Computed degree of spin polarisation near the Fermi level, mean nearest-neighbour distance and formation energy across crystals that contain iron

This table covers 12 crystals that contain iron. Their degree of spin polarisation near the Fermi level, mean nearest-neighbour distance and formation energy come from PBEsol calculations run in VASP 6.6.1.

```
crystal                    degree of spin polarisation (%)  mean nearest-neighbour distance (Å)  formation energy (eV/atom)
Fe2GeO (Cmmm)                                           37                                 2.11                       −0.30
MnFeCo2 (C2/m)                                           2                                 2.41                        0.09
AlFeBi2O6 (Fm-3m)                                       97                                 2.03                       −1.63
Ba2FeMoO6 (P4/mmm)                                      32                                 2.11                       −2.35
FeGePb (Ima2)                                           23                                 2.63                        0.19
Ca2FeNiO6 (P4/mmm)                                      35                                 1.99                       −1.86
BaFe2PbO6 (P4/mmm)                                      13                                 2.08                       −1.63
NbMn2FeO6 (R3)                                          81                                 1.97                       −1.83
Sr2ZrFeO6 (Fm-3m)                                      100                                 2.07                       −2.74
FeRu (Fd-3m)                                            10                                 2.58                        0.17
MnFe3Co4 (Cm)                                           28                                 2.40                        0.06
InFeO3 (cubic perovskite)                               52                                 2.02                       −1.11
```

As the mean nearest-neighbour distance increases, the degree of spin polarisation near the Fermi level mostly decreases. The tendency fails for Sr2ZrFeO6 and Ca2FeNiO6. Although Sr2ZrFeO6 has the larger mean nearest-neighbour distance, 2.07 Å against 1.99 Å, its degree of spin polarisation near the Fermi level of 100 % is higher than the 35 % of Ca2FeNiO6.

Another case runs against the trend. FeGePb has a larger mean nearest-neighbour distance than MnFeCo2, 2.63 Å against 2.41 Å, but its degree of spin polarisation near the Fermi level of 23 % is higher than the 2 % of MnFeCo2. AlFeBi2O6 and InFeO3 match closely in mean nearest-neighbour distance (2.03 Å, 2.02 Å) yet not in degree of spin polarisation near the Fermi level (97 %, 52 %). The degree of spin polarisation near the Fermi level ranges from 2 % for MnFeCo2 to 100 % for Sr2ZrFeO6.